This page collects calculated values of minimum direct gap, ionisation energy and electron affinity for 10 films that contain zinc. All calculations were carried out in VASP with r2SCAN.

| crystal | crystal structure | film | minimum direct gap (eV) | ionisation energy (eV) | electron affinity (eV) |
|---|---|---|---|---|---|
| MgZn4S5(100) | Imm2 | 3.8 Å | 3.5 | 6.5 | 2.946 |
| MgZnSeS(11-20) | R3m | 8.1 Å | 3.1 | 6.4 | 3.269 |
| ZnCdSe2(11-20) | R3m | 8.3 Å | 2.0 | 6.0 | 3.978 |
| ZnCd2Se2S(100) | I-4m2 | 8.4 Å | 1.9 | 6.0 | 4.041 |
| MgZnO2(11-20) | P3m1 | 9.8 Å | 2.6 | 5.9 | 3.290 |
| Mg3ZnCd2Te6(010) | Cm | 20.4 Å | 2.1 | 5.8 | 3.627 |
| ZnHgS2(10-10) | P6_3mc | 10.2 Å | 1.1 | 5.7 | 4.641 |
| ZnO(100) | P4_2/mnm | 8.3 Å | 1.5 | 5.7 | 4.141 |
| ZnAlSbTe(11-20) | R3m | 6.5 Å | 0.9 | 5.3 | 4.470 |
| ZnCdHgTe3(100) | Imm2 | 9.0 Å | 1.4 | 5.3 | 3.879 |

The minimum direct gap is largest for MgZn4S5(100) and smallest for ZnAlSbTe(11-20), with values of 3.5 eV and 0.9 eV respectively. Taken as a whole, the entries with a larger electron affinity show a smaller minimum direct gap in most cases. One departure concerns ZnCd2Se2S(100) and ZnCdHgTe3(100). The electron affinity is 4.041 eV for ZnCd2Se2S(100) and 3.879 eV for ZnCdHgTe3(100), while the minimum direct gap is 1.9 eV and 1.4 eV respectively, so the minimum direct gap of ZnCd2Se2S(100) is larger despite the larger electron affinity. Of the crystals in the table, 4 contain magnesium. Their mean minimum direct gap is 2.8 eV, while that of the rest is 1.5 eV.